**Calculated surface energy and mean nearest-neighbour distance of films that contain indium**

This section collects surface energy and mean nearest-neighbour distance for 13 films that contain indium. The values are results of PET-OMat-S calculations carried out with UPET 0.3.1.

```
crystal	crystal structure	film	surface energy (J/m²)	mean nearest-neighbour distance (Å)
InSb(100)	I-4m2	14.9 Å	0.27	3.029
In4Au(110)	Ccce	11.3 Å	0.44	2.846
InSbTe3(010)	Cc	12.2 Å	0.13	2.814
Ga2InBi3(100)	I-4m2	4.6 Å	0.25	2.799
Lu2InPd2(100)	P4/mbm	3.8 Å	1.19	2.696
In4SbAsP2(010)	Cm	10.7 Å	0.42	2.618
InP(110)	zinc blende	8.3 Å	0.57	2.557
GaIn4As3P2(11-20)	R3m	4.2 Å	0.38	2.517
AlGaInAs3(010)	Imm2	8.3 Å	0.55	2.507
Ga2In3As3P2(11-20)	R3m	6.2 Å	0.52	2.499
Ga4InAs5(100)	Imm2	6.2 Å	0.54	2.498
Sc2InN3(100)	C2/m	14.2 Å	2.01	2.208
GaInN2(11-20)	P3m1	8.4 Å	1.22	1.978
```

When the crystals are compared pairwise, the one with the higher surface energy mostly has the smaller mean nearest-neighbour distance. An exception is found in Lu2InPd2(100) and Ga2In3As3P2(11-20). The surface energy is 1.19 J/m² for Lu2InPd2(100) and 0.52 J/m² for Ga2In3As3P2(11-20), so Lu2InPd2(100) has the higher surface energy, while its mean nearest-neighbour distance, 2.696 Å, is larger than that of Ga2In3As3P2(11-20), 2.499 Å. The mean nearest-neighbour distance ranges from 1.978 Å for GaInN2(11-20) to 3.029 Å for InSb(100).